Elastic constant C33 and Debye temperature computed for crystals of space group P3m1

The table lists the elastic constant C33 and Debye temperature of 15 crystals of space group P3m1, as calculated with SevenNet-0 in SevenNet 0.13.0.

```
crystal     C33 (GPa)  elastic Debye temperature (K)
KTlSnF6          30.2                          171.2
NaAlTe2          30.6                          113.7
NaCoCuS2         61.6                          291.8
CdSn2Te2Se       62.6                          161.8
Cd3HgSeS3        77.9                          177.0
Mn3TeS2          80.3                          226.0
Al3SbAs2        103.1                          284.9
Cu2AgRu         167.8                          216.3
NiAg2Pt         181.3                          225.9
Co3Pd4Sn4       206.9                          185.3
MnCo9PdPt       263.6                          322.9
TaWMoAs3        282.2                          269.9
MnCo9PtRu       312.6                          333.4
Fe2Co5Ni3       414.8                          409.7
AlGaB2N4        593.6                          842.8
```

Crystals with a higher elastic constant C33 tend to have a higher Debye temperature as well. This does not hold for Co3Pd4Sn4 and NaCoCuS2. The elastic constant C33 of Co3Pd4Sn4 is higher, 206.9 GPa against 61.6 GPa, while its Debye temperature is lower, 185.3 K against 291.8 K. AlGaB2N4 has the highest elastic constant C33 of the table, 593.6 GPa, and KTlSnF6 the lowest, 30.2 GPa.